## Status of the band gap and ionisation energy calculations for films with (110) faces

The table below lists the band gap and ionisation energy I have calculated so far for 7 films with (110) faces, using PBEsol in VASP 6.6.1. All structures were relaxed beforehand with LDA, and I kept them fixed for the calculations reported here.

```
crystal          crystal structure                    film  band gap (eV)  ionisation energy (eV)
TiO2(110)                   rutile                   6.4 Å           2.42                   7.499
SrF2(110)                 fluorite                  10.0 Å           5.61                   6.425
RbKCl2(110)                 P4/mmm                  12.5 Å           4.98                   6.047
AlAgTe2(110)                 I-42d                  11.0 Å           1.37                   5.375
Zn2Ge2As3P(110)                  –   8 Å, P at the surface           0.40                   5.044
ZnGeAs2(110)                     –  8 Å, As at the surface           0.32                   4.900
GaAs(110)                     Pa-3                  12.2 Å           0.21                   4.596
```

The band gap ranges from 0.21 eV for GaAs(110) to 5.61 eV for SrF2(110). I see a general tendency for a higher ionisation energy to go with a larger band gap. The trend fails for TiO2(110) and SrF2(110). TiO2(110) leads in ionisation energy, 7.499 eV to 6.425 eV, and yet its band gap of 2.42 eV is smaller than the 5.61 eV of SrF2(110). The mean band gap differs between the two groups, at 0.31 eV for the 3 crystals that contain arsenic and 3.60 eV for all others.